The table lists the elastic constant C33, minimum direct gap, maximum zone-centre phonon frequency without LO shift and bulk modulus of 9 crystals of three elements, calculated with PBEsol in VASP.

```
crystal   structure  C33 (GPa)  minimum direct gap (eV)  max. phonon at Γ, no LO shift (cm⁻¹)  bulk modulus (GPa)
Zr3Sn3N8       R-3m     312.84                     1.76                                   773              194.11
ZrZnO3          R3c     229.55                     3.67                                   728              174.16
LiTaO3       P4/mbm     525.40                     2.67                                   898              159.62
ZnGeP2        I-42d     130.04                     1.25                                   386               83.19
ScBSe3         R-3c      69.37                     1.43                                   721               64.40
Mg2PCl        P-6m2     135.86                     1.15                                   340               50.65
Na2HgO2      I4/mmm     173.10                     1.82                                   622               47.31
Zn2CdTe3       P3m1      84.72                     0.81                                   186               46.56
KInSe2       I4/mcm      75.70                     1.74                                   229               23.22
```

The bulk modulus tends to be higher where the maximum zone-centre phonon frequency without LO shift is higher. An exception: the maximum zone-centre phonon frequency without LO shift of LiTaO3 is higher than that of Zr3Sn3N8 (898 cm⁻¹ against 773 cm⁻¹), but its bulk modulus is lower (159.62 GPa against 194.11 GPa). Average maximum zone-centre phonon frequency without LO shift of the 3 crystals that contain oxygen: 749 cm⁻¹. Of the others: 439 cm⁻¹. ZrZnO3 and ScBSe3 have nearly the same maximum zone-centre phonon frequency without LO shift (728 cm⁻¹ and 721 cm⁻¹) but clearly different bulk moduli: 174.16 GPa and 64.40 GPa. LiTaO3 has the highest maximum zone-centre phonon frequency without LO shift in the table, 898 cm⁻¹, and Zn2CdTe3 the lowest, 186 cm⁻¹.